Mean nearest-neighbour distance and formation energy in crystals that contain phosphorus, calculated values

Calculated data: mean nearest-neighbour distance and formation energy of 12 crystals that contain phosphorus. Method: PET-OMAD-S. Program: UPET. Unlike the other columns, the mean atomic mass is derived from the formula.

<table>
<tr><th>crystal</th><th>structure</th><th>mean nearest-neighbour distance (Å)</th><th>mean atomic mass (u)</th><th>formation energy (eV/atom)</th></tr>
<tr><td>AlBP2</td><td>C2/m</td><td>2.0102</td><td>24.93</td><td>-0.2109</td></tr>
<tr><td>Ga4PN3</td><td>Cm</td><td>1.8210</td><td>43.99</td><td>-0.0689</td></tr>
<tr><td>AlGa2InP4</td><td>Pm</td><td>2.3798</td><td>50.64</td><td>-0.3725</td></tr>
<tr><td>AlGa3As2P2</td><td>P-1</td><td>2.3587</td><td>55.99</td><td>-0.2270</td></tr>
<tr><td>CdP2</td><td>I4_122</td><td>2.3364</td><td>58.12</td><td>-0.1090</td></tr>
<tr><td>Ga3InAs2P2</td><td>Pm</td><td>2.4140</td><td>66.97</td><td>-0.2909</td></tr>
<tr><td>SrTaP2Cl</td><td>Ima2</td><td>2.4985</td><td>73.19</td><td>-0.9572</td></tr>
<tr><td>Nb8As5P3</td><td>P1</td><td>2.5535</td><td>75.67</td><td>-0.8648</td></tr>
<tr><td>Ga3BiP2</td><td>I-4m2</td><td>2.4354</td><td>80.02</td><td>-0.1741</td></tr>
<tr><td>Ga4Sb3P</td><td>Pmm2</td><td>2.5060</td><td>84.39</td><td>-0.1619</td></tr>
<tr><td>In6Sb3As2P</td><td>P31m</td><td>2.6505</td><td>102.92</td><td>-0.1033</td></tr>
<tr><td>ReWP2</td><td>Pmm2</td><td>2.4284</td><td>108.00</td><td>-0.3465</td></tr>
</table>

Mean nearest-neighbour distance ranges from 1.8210 Å for Ga4PN3 to 2.6505 Å for In6Sb3As2P. A higher mean atomic mass mostly goes with a larger mean nearest-neighbour distance in this table. An example that breaks the trend is ReWP2, whose mean atomic mass of 108.00 u is higher than the 75.67 u of Nb8As5P3, but whose mean nearest-neighbour distance of 2.4284 Å is smaller than the 2.5535 Å of Nb8As5P3.